Reading a table of crystals that contain niobium: mean nearest-neighbour distance, maximum zone-centre phonon frequency without LO shift and minimum optical phonon frequency

The table below lists the mean nearest-neighbour distance, maximum zone-centre phonon frequency without LO shift and minimum optical phonon frequency of 8 crystals that contain niobium, all calculated with PBE in CP2K.

| crystal | mean nearest-neighbour distance (Å) | max. phonon at Γ, no LO shift (cm⁻¹) | min. optical phonon at Γ (cm⁻¹) |
|---|---|---|---|
| TaNbN2 (P4/mmm) | 2.200 | 480 | -253.4 |
| K2NbSbO6 (P4/mmm) | 2.186 | 726 | -233.9 |
| Nb2S5 (C2/m) | 2.299 | 475 | -108.1 |
| NbPbO3 (cubic perovskite) | 2.220 | 507 | 35.3 |
| YTi2NbO8 (I-4) | 1.909 | 749 | 61.0 |
| TaNbP2 (Pmm2) | 2.541 | 386 | 121.1 |
| TiNbRu2 (Heusler) | 2.717 | 210 | 170.7 |
| NbMo2 (CdI2 type) | 2.772 | 231 | 197.8 |

Of all the crystals listed, NbMo2 has the largest mean nearest-neighbour distance (2.772 Å) and YTi2NbO8 the smallest (1.909 Å). As a general tendency, where the maximum zone-centre phonon frequency without LO shift is higher, the mean nearest-neighbour distance is smaller. Compare NbPbO3 with TaNbN2. The maximum zone-centre phonon frequency without LO shift of NbPbO3 is higher (507 cm⁻¹ against 480 cm⁻¹), while its mean nearest-neighbour distance is larger (2.220 Å against 2.200 Å). If any of the tabulated phonon frequencies is negative, we conclude that the structure is not stable in this form, since a negative value here represents an imaginary frequency.